For each of the 13 crystals that contain phosphorus below, the density, band gap and effective electron mass were calculated with PBE, using VASP. Measured volumes are generally a little smaller than those from PBE, so measured densities tend to be slightly higher.

| crystal | structure | density (g/cm³) | band gap (eV) | electron mass (mₑ) |
|---|---|---|---|---|
| Ti2AlPd2P | R3m | 5.9 | 0.574 | 2.075 |
| In4AsPO10 | P1 | 5.6 | 1.776 | 0.556 |
| BaLi2MgP2O8 | P-3 | 3.8 | 5.694 | 0.487 |
| Ga3B2P5 | R3m | 3.8 | 0.729 | 0.348 |
| ZnAl2P2I2 | C2 | 3.6 | 1.111 | 0.457 |
| Al5SbAs3P | Imm2 | 3.5 | 1.102 | 0.209 |
| GaInP6O18 | P1 | 3.2 | 4.545 | 0.621 |
| BaCa2AsP | P4mm | 2.9 | 1.652 | 0.312 |
| Al5GaAsP5 | Pmm2 | 2.8 | 1.448 | 0.325 |
| Al5InP6 | P31m | 2.8 | 1.868 | 0.340 |
| Ca3PF3 | Pm-3m | 2.3 | 2.343 | 0.674 |
| AlP | zinc blende | 2.3 | 1.628 | 0.333 |
| Ca2PH | P3m1 | 1.9 | 1.609 | 1.168 |

Of the crystals listed, Ti2AlPd2P has the largest effective electron mass (2.075 mₑ) and Al5SbAs3P the smallest (0.209 mₑ). In this table there is no clear relation between the effective electron mass and the band gap.